## Effective hole mass and minimum direct gap of crystals that contain lead

We calculated the effective hole mass and minimum direct gap of 6 crystals that contain lead with PBEsol+U, using VASP. The results are summarized in the table. Before these calculations, all structures were relaxed with r2SCAN. The column for mean atomic mass needs no calculation, since the formula determines it.

```
crystal    structure  mean atomic mass (u)  hole mass (mₑ)  minimum direct gap (eV)
HfTiPb2O6       Amm2                  73.7            0.52                     2.79
PbTiO3          Amm2                  60.6            0.48                     2.69
SiPbO3          Amm2                  56.7            0.34                     1.35
PbZrO3          Amm2                  69.3            0.59                     2.83
Si2GePbO8       P3m1                  38.7            2.28                     0.90
HfPbO3          Amm2                  86.7            0.56                     2.79
```

Of all entries, Si2GePbO8 shows the smallest minimum direct gap, 0.90 eV, while PbZrO3 shows the largest, 2.83 eV. In most cases, a crystal whose mean atomic mass is higher also has a larger minimum direct gap. The trend does not hold for HfPbO3 and PbZrO3. Although HfPbO3 has a higher mean atomic mass (86.7 u versus 69.3 u), its minimum direct gap is smaller, at 2.79 eV compared with 2.83 eV.